This table gives the mean nearest-neighbour distance and density of 7 crystals that contain indium. The figures were calculated, using PET-OMat-S+D3(BJ) within UPET. The mean atomic mass is simply read off from the formula of each crystal, not obtained from the calculations.

```
crystal             mean atomic mass (u)  mean nearest-neighbour distance (Å)  density (g/cm³)
GaIn3Sb4 (Pmm2)                   112.65                                2.748              5.6
InPS4 (I222)                       45.67                                2.139              3.0
GaIn5Te2Se4 (P3m1)                101.24                                2.700              5.5
Al2InN3 (P3m1)                     35.13                                1.923              4.8
In8P3N5 (P3m1)                     67.59                                2.271              5.9
AlInAs2 (R3m)                      72.91                                2.499              4.7
InBi3S6 (R3m)                      93.41                                2.724              6.3
```

For the mean nearest-neighbour distance, the extremes are GaIn3Sb4 (2.748 Å) and Al2InN3 (1.923 Å), the former being the largest and the latter the smallest. There is a tendency, rather than a strict rule, for a larger mean nearest-neighbour distance to accompany a higher mean atomic mass. One case running against this is InBi3S6, whose mean nearest-neighbour distance (2.724 Å) exceeds that of GaIn5Te2Se4 (2.700 Å) while its mean atomic mass (93.41 u) is lower than that of GaIn5Te2Se4 (101.24 u).